Here are 11 crystals of space group Immm that contain nitrogen with their longitudinal speed of sound, density, lattice parameter b and Young's modulus. The values come from PET-OMat-S calculations run in UPET 0.3.1.

| crystal | longitudinal speed of sound (km/s) | density (g/cm³) | b (Å) | Young's modulus (GPa) |
|---|---|---|---|---|
| Hf3V2N5 | 6.1 | 11.0 | 4.4320 | 317.7 |
| Zr2HfN3 | 6.7 | 9.3 | 4.5735 | 332.8 |
| Y4InN5 | 6.7 | 6.2 | 4.8945 | 242.8 |
| Hf3Ti4N7 | 6.9 | 9.2 | 4.3840 | 360.9 |
| Sc2InN3 | 7.7 | 5.7 | 4.5912 | 284.4 |
| HfTi4N5 | 8.0 | 7.2 | 4.3233 | 379.4 |
| Zr3Ti2N5 | 8.1 | 6.5 | 4.4915 | 343.9 |
| Sc2GaN3 | 8.3 | 5.1 | 4.5211 | 283.8 |
| YSc2N3 | 8.5 | 4.8 | 4.6751 | 319.7 |
| Ti2VCN2 | 9.6 | 5.4 | 4.1898 | 421.3 |
| Sc2AlN3 | 9.9 | 4.1 | 4.4680 | 356.3 |

As a rule, though with exceptions, the Young's modulus is lower where the lattice parameter b is larger. YSc2N3 and Sc2GaN3 go against this. YSc2N3 has the larger lattice parameter b of the two (4.6751 Å against 4.5211 Å), yet its Young's modulus is higher: 319.7 GPa against 283.8 GPa.